Calculated density and volume per atom of crystals of space group I4_1/amd

The following table contains calculated density and volume per atom for 7 crystals of space group I4_1/amd. The calculations used GFN1-xTB as implemented in tblite 0.8.0. Unlike the other columns, the mean atomic mass is obtained directly from the formula and not from the calculations.

```
crystal  density (g/cm³)  mean atomic mass (u)  volume per atom (Å³)
Bi2Se               9.09                   166                  30.3
Ge2Sn               5.46                    88                  26.7
Si2Sn               3.87                    58                  25.0
ZrS2                3.59                    52                  24.0
RuO2                6.05                    44                  12.2
Ti2N                4.97                    37                  12.2
Ti2C                4.67                    36                  12.8
```

Where the volume per atom is larger, the mean atomic mass is mostly higher too. Contrary to this tendency, the mean atomic mass of Ti2C (36 u) is lower than that of RuO2 (44 u), even though the volume per atom of Ti2C (12.8 Å³) is larger than that of RuO2 (12.2 Å³).